This log entry collects the lattice parameter a and formation energy of 14 crystals of space group P-62m that contain niobium, calculated at the PET-OMAD-S level in UPET 0.3.1.

```
crystal,a (Å),formation energy (eV/atom)
NbVN2,4.92,-1.33
Nb2RuN3,5.15,-0.55
Nb3Au2TeS6,5.68,-0.86
NbAlWN3,4.98,-0.88
Na2Nb3TeS6,5.76,-1.17
TaNb2N3,5.12,-1.33
TaNb5N6,5.12,-1.33
NbMoSi,6.89,-0.60
Nb2VN3,5.02,-1.28
ZrNb2N3,5.23,-1.54
NbN,5.20,-1.29
TaNb3V2N6,4.97,-1.33
Ti5Nb,5.02,0.04
Nb2MoN3,5.07,-1.02
```

NbMoSi has the largest lattice parameter a of the set, 6.89 Å, while the smallest lattice parameter a is that of NbVN2, 4.92 Å. No clear relation between formation energy and lattice parameter a shows up in this table.